**Calculated band gap and effective electron mass of crystals that contain germanium**

For 7 crystals that contain germanium, the table reports the band gap and effective electron mass as calculated with LDA in VASP 6.6.1.

```
crystal    structure  band gap (eV)  electron mass (mₑ)
Si3Ge9N16         P1          3.122                0.34
Ge2SnO6         C222          2.620                0.39
TiGe3C4         P3m1          1.016                0.47
AlGeTe3        P-31m          0.770                0.36
Si9Ge            R3m          0.413                0.26
Si7Ge            R3m          0.412                0.26
SiGe2          I-4m2          0.393                0.26
```

The table places Si3Ge9N16 at the top in band gap with 3.122 eV and SiGe2 at the bottom with 0.393 eV. A larger band gap generally goes along with a larger effective electron mass in this table, although the trend is not strict. Against the trend, the effective electron mass of Si3Ge9N16 is smaller than that of TiGe3C4, 0.34 mₑ against 0.47 mₑ, although its band gap is larger, 3.122 eV against 1.016 eV.